# The formation energy and mean nearest-neighbour distance of crystals that contain selenium

Using PBEsol as implemented in VASP 6.6.1, the formation energy and mean nearest-neighbour distance were computed for 7 crystals that contain selenium. The table summarizes these values. The mean atomic mass is derived from the composition given by the formula, not from any calculation.

| crystal | structure | formation energy (eV/atom) | mean atomic mass (u) | mean nearest-neighbour distance (Å) |
|---|---|---|---|---|
| Mg4Se3O | R3m | -1.3837 | 44 | 2.34 |
| Mg6Se5S | P3m1 | -1.2492 | 48 | 2.53 |
| Mg6Te2SeS3 | P3m1 | -1.1431 | 48 | 2.52 |
| Sn3Pb3TeSe2S3 | Cm | -0.4544 | 113 | 2.90 |
| V3Sb2Se3 | P-62m | -0.1896 | 79 | 2.55 |
| Hg3SeS2 | Cm | -0.1790 | 124 | 2.56 |
| CuAg2AsSe4 | Ama2 | -0.0064 | 84 | 2.42 |

In general, the mean nearest-neighbour distance is larger where the mean atomic mass is higher, with some exceptions. A case that does not fit is that of CuAg2AsSe4 and Mg6Se5S. The mean atomic mass is 84 u for CuAg2AsSe4 and 48 u for Mg6Se5S, and the mean nearest-neighbour distance is 2.42 Å and 2.53 Å, so the crystal with the higher mean atomic mass here has the smaller mean nearest-neighbour distance. Among the crystals in the table, Sn3Pb3TeSe2S3 has the largest mean nearest-neighbour distance, at 2.90 Å, and Mg4Se3O the smallest, at 2.34 Å.